### Results for point defects in crystals that contain copper: density of states near the Fermi level, maximum atomic spin moment and change in volume per atom

The table lists 10 point defects in crystals that contain copper with their density of states near the Fermi level, maximum atomic spin moment and change in volume per atom. All values were calculated with PBEsol in the unnamed plane-wave code.

| crystal | crystal structure | defect | DOS within 0.4 eV of the Fermi level (states/eV per atom) | max. spin moment of an atom (μB) | change in volume (%) |
|---|---|---|---|---|---|
| Cu3Sn | P6_3/mmc | 5.56% Mn | 0.3 | 3.3 | 0.58 |
| Cu | fcc | Cr-doped, cell of 27 atoms | 0.3 | 3.1 | 1.06 |
| MnGaCu2Te4 | I-4 | Cd-doped, cell of 32 atoms | 0.3 | 3.7 | 0.70 |
| CuRh2Si | Heusler | Mn-doped, cell of 32 atoms | 0.4 | 3.5 | 0.52 |
| Cu3Pt | Cu3Au type | 25% Fe | 0.5 | 2.9 | -1.48 |
| Fe2Co3Cu3 | P4mm | 16.7% Zn | 0.8 | 2.6 | 0.79 |
| Co3Ni4Cu3 | P3m1 | 11.1% Fe | 0.9 | 2.6 | 0.17 |
| Co5Cu | Pmn2_1 | 5% Fe | 1.0 | 2.5 | 0.32 |
| CoNiCu4 | R-3m | Pd-doped, cell of 24 atoms | 1.0 | 1.5 | 2.12 |
| CuPd | CsCl type | Ni-doped, cell of 32 atoms | 1.1 | 0.4 | -0.91 |

- Crystals with a larger maximum atomic spin moment mostly have a lower density of states near the Fermi level.
- An exception to the trend: Mn-doped CuRh2Si has a larger maximum atomic spin moment than Cr-doped Cu (3.5 μB against 3.1 μB), but a higher density of states near the Fermi level (0.4 states/eV per atom against 0.3 states/eV per atom).
- The 4 crystals that contain cobalt have a mean density of states near the Fermi level of 0.9 states/eV per atom. The others have a mean of 0.5 states/eV per atom.